Calculated minimum optical phonon frequency, maximum zone-centre phonon frequency without LO shift and mean nearest-neighbour distance for crystals that contain barium

The table below lists the minimum optical phonon frequency, maximum zone-centre phonon frequency without LO shift and mean nearest-neighbour distance of 7 crystals that contain barium, calculated with WC in GPAW. The mean atomic mass needed no calculation beyond the formula.

| crystal | structure | min. optical phonon at Γ (cm⁻¹) | max. phonon at Γ, no LO shift (cm⁻¹) | mean atomic mass (u) | mean nearest-neighbour distance (Å) |
|---|---|---|---|---|---|
| BaGe2PbO6 | Fm-3m | 39.2 | 711.52 | 58.6 | 2.10 |
| BaAlGe | P-6m2 | 53.7 | 340.71 | 79.0 | 2.86 |
| BaSi2 | P4_332 | 56.4 | 362.66 | 64.5 | 2.74 |
| BaIF | P4/nmm | 66.0 | 244.72 | 94.4 | 2.97 |
| BaBrF | P4/nmm | 73.7 | 262.61 | 78.7 | 2.89 |
| BaGaGeH | P3m1 | 103.8 | 1141.48 | 70.2 | 2.16 |
| BaSnO3 | cubic perovskite | 127.4 | 607.93 | 60.8 | 2.23 |

The maximum zone-centre phonon frequency without LO shift and the mean nearest-neighbour distance mostly moved in opposite directions: where the maximum zone-centre phonon frequency without LO shift was higher, the mean nearest-neighbour distance was usually smaller. BaGaGeH and BaGe2PbO6 went against the tendency. The maximum zone-centre phonon frequency without LO shift was higher for BaGaGeH (1141.48 cm⁻¹) than for BaGe2PbO6 (711.52 cm⁻¹), while the mean nearest-neighbour distance of BaGaGeH (2.16 Å) was larger than that of BaGe2PbO6 (2.10 Å). We split the table into the 3 crystals that contain germanium and the rest. Their mean maximum zone-centre phonon frequencies without LO shift were 731.24 cm⁻¹ and 369.48 cm⁻¹.